Longitudinal speed of sound and basal-plane thermal expansion coefficient at 300 K of crystals that contain antimony

For 7 crystals that contain antimony, the longitudinal speed of sound and basal-plane thermal expansion coefficient at 300 K were calculated with PBEsol using VASP 6.6.1, and the results are given below.

| crystal | longitudinal speed of sound (km/s) | basal-plane thermal expansion coefficient at 300 K (×10⁻⁶/K) |
|---|---|---|
| AlGa3Sb4 (R3m) | 4.228 | 6 |
| SrMg2Sb2 (P-3m1) | 4.252 | 12 |
| Al2GaSb3 (P3m1) | 4.465 | 4 |
| BaAgSb (P6_3/mmc) | 3.526 | 13 |
| AlBSbN (R3m) | 6.198 | 5 |
| PdSb (NiAs type) | 4.248 | 12 |
| AlGa2Sb3 (P3m1) | 4.273 | 5 |

A higher longitudinal speed of sound generally went together with a smaller basal-plane thermal expansion coefficient at 300 K. One exception was SrMg2Sb2: its longitudinal speed of sound was higher than that of AlGa3Sb4 (4.252 km/s against 4.228 km/s), yet its basal-plane thermal expansion coefficient at 300 K was larger (12 ×10⁻⁶/K against 6 ×10⁻⁶/K). Averaged over the 4 crystals that contain aluminium, the longitudinal speed of sound was 4.791 km/s. For the remaining crystals the mean was 4.009 km/s.